**Maximum atomic spin moments of crystals that contain cobalt**

We ran PBE calculations in SIESTA 5.4.2 for 8 crystals that contain cobalt. The table shows the resulting maximum atomic spin moments. We did not relax the structures with the same method. The relaxation was done before, with PBEsol. The mean atomic mass is taken from the formula. It is not a result of the calculations.

| crystal | max. spin moment of an atom (μB) | mean atomic mass (u) |
|---|---|---|
| CoNi2Pt3 (P2/m) | 1.9 | 127 |
| Co4PdPt2Ir (P2/c) | 1.9 | 116 |
| CoRh2O4 (spinel) | 2.4 | 47 |
| FeCo2WP2 (Pmn2_1) | 1.9 | 70 |
| AlCo (NiAs type) | 0.6 | 43 |
| AlFe2Co3 (P-3m1) | 2.8 | 53 |
| Fe3Co2Ni (P-3m1) | 2.7 | 57 |
| MnCoNiPt (P4mm) | 3.4 | 92 |

The maximum atomic spin moment spans from 0.6 μB for AlCo to 3.4 μB for MnCoNiPt. Plot mean atomic mass against maximum atomic spin moment for these crystals. The points show no clear pattern. The mean maximum atomic spin moment is 2.7 μB for the 3 crystals that contain nickel. It is 1.9 μB for the remaining crystals.

Keep in mind that some of these crystals exist only on paper. Calculations like these cannot tell whether all of them can be made.